## The minimum optical phonon frequency, density and maximum zone-centre phonon frequency without LO shift of crystals that contain nitrogen

Here we collect calculated values of the minimum optical phonon frequency, density and maximum zone-centre phonon frequency without LO shift for 9 crystals that contain nitrogen. Every value comes from PET-OMat-S calculations run in UPET.

| crystal | structure | min. optical phonon at Γ (cm⁻¹) | density (g/cm³) | max. phonon at Γ, no LO shift (cm⁻¹) |
|---|---|---|---|---|
| Nb5C2N3 | R-3m | 79 | 7.84 | 596 |
| Be3BiN | Pmmm | 95 | 6.35 | 845 |
| Zr7HfN8 | P2/m | 101 | 7.99 | 498 |
| Y2AlInN4 | P3m1 | 56 | 4.90 | 726 |
| HfMo2Si2N5 | R3m | −34 | 8.59 | 737 |
| V3Zn3Ga2N2 | P-4m2 | 34 | 6.10 | 649 |
| ZrHf2CN2 | P-3m1 | 110 | 11.14 | 601 |
| HfTiN2 | P-3m1 | 141 | 9.47 | 507 |
| Sc2MoN2O2 | P-6m2 | −142 | 4.70 | 642 |

The minimum optical phonon frequency ranges from −142 cm⁻¹ for Sc2MoN2O2 up to 141 cm⁻¹ for HfTiN2. The minimum optical phonon frequency and the density tend to rise together: a higher minimum optical phonon frequency mostly goes with a higher density. Compare Be3BiN with HfMo2Si2N5. The minimum optical phonon frequency is 95 cm⁻¹ for Be3BiN and −34 cm⁻¹ for HfMo2Si2N5, so Be3BiN has the higher minimum optical phonon frequency, but its density is lower: 6.35 g/cm³ against 8.59 g/cm³.

Imaginary frequencies are written as negative numbers in this table. Such a frequency indicates that the structure, as set up here, is not stable.